The table lists outward shift of the neighbours, maximum shift of a host atom and defect formation energy for 12 point defects in crystals that contain tin, calculated with PBE in Quantum ESPRESSO.

```
crystal   crystal structure                                                                              defect  mean outward shift of neighbours (Å)  max. shift of a host atom (Å)  defect formation energy (eV)
Sn3N4                 Fd-3m                                          Sn vacancy (6-fold site), cell of 27 atoms                                  0.16                          0.165                          7.09
BaSnO3                 Cmmm  O vacancy (site 1 of 2), −1.2% biaxial strain in the (110) plane, cell of 29 atoms                                 -0.10                          0.149                          3.70
GeSn3O8                Immm                                           O vacancy (site 2 of 3), cell of 23 atoms                                 -0.02                          0.579                          3.69
SnO2               P4_2/mnm                                                         O vacancy, cell of 23 atoms                                 -0.04                          0.076                          1.40
SnS2                  Fd-3m                                                         S vacancy, cell of 23 atoms                                  0.11                          0.451                          1.32
LiRuSn4              I4/mcm                                                 Li-on-Sn antisite, cell of 24 atoms                                 -0.02                          0.217                          0.44
Zr4Hf3Sn               Pmm2                                   Zr-on-Hf antisite (site 3 of 3), cell of 32 atoms                                  0.01                          0.014                          0.03
SiGeSn2                 R3m                                                 Sn-on-Si antisite, cell of 28 atoms                                  0.17                          0.173                         -0.16
Si3Sn                   R3m                         Sn-on-Si antisite (next to 3 Si and 1 Sn), cell of 28 atoms                                  0.18                          0.176                         -0.65
HgSnPN                 P3m1                                                 Sn-on-Hg antisite, cell of 36 atoms                                 -0.15                          0.206                         -1.01
Si2SnO6                  C2                                                 Si-on-Sn antisite, cell of 36 atoms                                 -0.32                          0.403                         -4.22
HfSn3O8                Cmmm                                   Hf-on-Sn antisite (site 2 of 2), cell of 24 atoms                                  0.00                          0.012                         -5.81
```

The table gives no clear connection between outward shift of the neighbours and defect formation energy. Neutral defects only. Each energy assumes atoms are exchanged with the pure elements.